We calculated the net spin moment per atom and density of states near the Fermi level of 7 crystals that contain zirconium using TPSS as implemented in VASP 6.6.1. The table below collects the values. The structures used here had first been relaxed with PBEsol. Unlike the other columns, the mean atomic mass required no calculation beyond the formula.

| crystal | mean atomic mass (u) | net moment per atom (μB) | DOS within 0.2 eV of the Fermi level (states/eV per atom) |
|---|---|---|---|
| ZrFeH2 (Cmmm) | 37.3 | 0.23 | 0.6 |
| SrZrFe2O6 (P4/mmm) | 38.7 | 0.25 | 0.5 |
| Zr2VN3 (Immm) | 45.9 | 0.24 | 0.4 |
| ZrHfVN3 (Imm2) | 60.4 | 0.25 | 0.4 |
| ZrRuPb2O6 (I4mm) | 70.3 | 0.20 | 0.3 |
| ZrHf2Cr2N5 (R3m) | 62.2 | 0.48 | 0.2 |
| La2ZrCoO6 (P4/mmm) | 52.4 | 0.09 | 0.1 |

There was no obvious pattern connecting the density of states near the Fermi level to the net spin moment per atom in this set. The net spin moment per atom ranged from 0.09 μB for La2ZrCoO6 to 0.48 μB for ZrHf2Cr2N5.